Table of lattice parameter a and lattice parameter b for crystals of space group C222

For 7 crystals of space group C222, the table gives the lattice parameter a and lattice parameter b as calculated with PW91 in GPAW 26.7.0.

```
crystal    a (Å)  b (Å)
TiV2Si6   4.6491  8.018
TiMo2Si6  4.7118  8.117
Si2CO6    4.9340  8.194
TiTa2Si6  4.7805  8.314
TiNb2Si6  4.7849  8.320
Si2SnO6   5.2570  9.621
HfSi2O6   5.2335  9.930
```

At the extremes of lattice parameter a stand Si2SnO6 with 5.2570 Å and TiV2Si6 with 4.6491 Å. Where the lattice parameter a is larger, the lattice parameter b is mostly larger too.

A counterexample is Si2CO6, whose lattice parameter a of 4.9340 Å is larger than the 4.7805 Å of TiTa2Si6, while its lattice parameter b, 8.194 Å, is smaller than the 8.314 Å found for TiTa2Si6. Among the crystals, 3 contain oxygen. Their mean lattice parameter a is 5.1415 Å, that of the others 4.7316 Å.